# Sheets that contain zirconium and their calculated mean nearest-neighbour distance and minimum direct gap

The table below lists the mean nearest-neighbour distance and minimum direct gap of 6 sheets that contain zirconium, which we calculate with rVV10 in the unnamed code.

| crystal | form | mean nearest-neighbour distance (Å) | minimum direct gap (eV) |
|---|---|---|---|
| ZrS3 | 2 layers | 2.37 | 1.24 |
| ZrTiP2Cl2 | 3 layers | 2.51 | 0.97 |
| ZrHf2Se4S2 | single layer | 2.63 | 1.41 |
| ZrSeS | single layer | 2.62 | 0.82 |
| ZrSnS4 | 2 layers | 2.59 | 0.77 |
| Zr2Hf3SeS9 | 2 layers | 2.58 | 1.00 |

The mean nearest-neighbour distance ranges from 2.37 Å for ZrS3 to 2.63 Å for ZrHf2Se4S2. Across the table, the mean nearest-neighbour distance gives no clear indication of the minimum direct gap. With 2.63 Å and 2.62 Å, the mean nearest-neighbour distance of ZrHf2Se4S2 and ZrSeS is almost equal, while the minimum direct gap is 1.41 eV for ZrHf2Se4S2 and 0.82 eV for ZrSeS.